### Table of volume per atom, density and formation energy for crystals that contain arsenic

Below are 11 crystals that contain arsenic. We calculated their volume per atom, density and formation energy with SevenNet-0+D3(BJ), using SevenNet. The column with mean atomic mass is not a result of the calculations. It follows directly from the formula.

```
crystal        structure  volume per atom (Å³)  density (g/cm³)  mean atomic mass (u)  formation energy (eV/atom)
Al2AsPO8            P222                  14.4             2.77                  24.0                     -2.0013
Al2SbAsO8           P222                  14.9             3.51                  31.6                     -1.6587
AlAs         zinc blende                  22.7             3.72                  51.0                     -0.4336
LiAsO2              P3m1                  12.7             3.73                  28.5                     -1.4270
Sb2AsPO8              Pm                  14.2             4.64                  39.8                     -1.6421
Ga3AlAs4              Cm                  22.9             4.86                  67.0                     -0.3432
AlGa4InAs6            Cm                  23.7             5.08                  72.5                     -0.3057
In8As3P5              Pm                  26.4             5.11                  81.1                     -0.1666
SrInAs              P3m1                  29.0             5.29                  92.5                     -0.6929
In5As4P              R3m                  27.8             5.41                  90.5                     -0.1655
Bi5AsTe3Se3         P3m1                  30.1             8.00                 145.0                     -0.2212
```

Compare the density and formation energy columns. Mostly, where the density is higher, the formation energy is higher too. Not all crystals follow it. Sb2AsPO8 has a higher density than AlAs, 4.64 g/cm³ versus 3.72 g/cm³. Its formation energy, however, is lower: -1.6421 eV/atom versus -0.4336 eV/atom.

There is a further exception. SrInAs has a higher density than Ga3AlAs4, 5.29 g/cm³ against 4.86 g/cm³. Its formation energy, however, is lower. The values are -0.6929 eV/atom for SrInAs and -0.3432 eV/atom for Ga3AlAs4. Similar density does not mean similar formation energy. AlAs has 3.72 g/cm³ and LiAsO2 has 3.73 g/cm³. But the formation energy is -0.4336 eV/atom for AlAs and -1.4270 eV/atom for LiAsO2. The formation energy spans from -2.0013 eV/atom for Al2AsPO8 to -0.1655 eV/atom for In5As4P.